**Worked example: minimum direct gap and maximum zone-centre phonon frequency without LO shift of crystals that contain oxygen**

Here 12 crystals that contain oxygen are compared by their minimum direct gap and maximum zone-centre phonon frequency without LO shift, each value calculated with PBEsol as implemented in the unnamed code.

```
crystal              minimum direct gap (eV)  max. phonon at Γ, no LO shift (cm⁻¹)
SrCa4O5 (C2/m)                         3.710                                465.92
CdSnO3 (R-3)                           1.193                                596.21
Li3AlGa2O6 (P-31m)                     4.724                                666.94
Ba2TiPbO6 (Amm2)                       1.338                                681.55
ZrGe2O6 (P-31m)                        3.707                                743.51
Sr2ZrTiO6 (Amm2)                       3.136                                767.85
Ti2SnPb3O9 (P4/mmm)                    1.732                                770.61
Sr2HfTiO6 (Amm2)                       3.002                                778.03
LuVO4 (I4_1/a)                         2.547                                827.43
LaTaSn2O6 (Pmm2)                       1.253                                859.49
SiO2 (P4_2/mnm)                        5.354                                924.58
Si3SnO8 (R3m)                          3.226                               1204.71
```

Reading down the column, SiO2 has the largest minimum direct gap, 5.354 eV, and CdSnO3 the smallest, 1.193 eV. Within this table, minimum direct gap and maximum zone-centre phonon frequency without LO shift show no clear relation. Among the crystals, 4 contain tin. Their mean minimum direct gap is 1.851 eV, while that of the others is 3.440 eV. Not all of the crystals here need be makeable, and calculations of this kind cannot settle that. Some exist only on paper.